Crystals that contain bismuth: calculated band gap, formation energy and density

We calculated the band gap, formation energy and density of 17 crystals that contain bismuth with PBEsol+D3(BJ), using SIESTA 5.4.2, and collect the results in the table below.

| crystal | structure | band gap (eV) | formation energy (eV/atom) | density (g/cm³) |
|---|---|---|---|---|
| SrBiS2F | P4/nmm | 0.8 | -2.02 | 5.8 |
| BaBiS2F | P4/nmm | 0.7 | -2.00 | 6.0 |
| CaBiS2F | P4/nmm | 0.8 | -1.98 | 5.4 |
| Cs2LiBiCl6 | P4/mmm | 0.9 | -1.84 | 3.9 |
| Rb2LiBiCl6 | P4/mmm | 1.1 | -1.77 | 3.4 |
| K2LiBiCl6 | P4/mmm | 1.3 | -1.72 | 2.9 |
| SrBiSbO6 | P312 | 1.4 | -1.65 | 6.2 |
| Ca8Bi4SO | Cmmm | 0.8 | -1.57 | 5.3 |
| SrBi2O6 | P-31m | 0.9 | -1.40 | 6.9 |
| LiBiBr2Cl2 | Cmmm | 2.5 | -1.34 | 4.5 |
| NaLiBi2O6 | R3 | 0.6 | -1.29 | 7.2 |
| KLiBi2O6 | R3 | 0.3 | -1.25 | 6.8 |
| LiAgBi2O6 | R3 | 0.0 | -0.99 | 8.1 |
| Bi4AsSe4Br | C2/m | 0.0 | -0.36 | 7.9 |
| BiSbTe2Se | C2/m | 0.0 | -0.26 | 7.4 |
| Bi4AsTe4Br | C2/m | 0.0 | -0.25 | 8.0 |
| In4BiSbP2 | Pmm2 | 0.0 | 0.02 | 5.9 |

The band gap and the formation energy are inversely correlated: where the band gap is larger, the formation energy is usually lower. For LiBiBr2Cl2 and BaBiS2F the trend is reversed: LiBiBr2Cl2 has the larger band gap of the two (2.5 eV against 0.7 eV), while its formation energy is higher (-1.34 eV/atom against -2.00 eV/atom). The steps down the group in the series CaBiS2F -1.98 eV/atom, SrBiS2F -2.02 eV/atom, BaBiS2F -2.00 eV/atom do not produce a uniform change in the formation energy.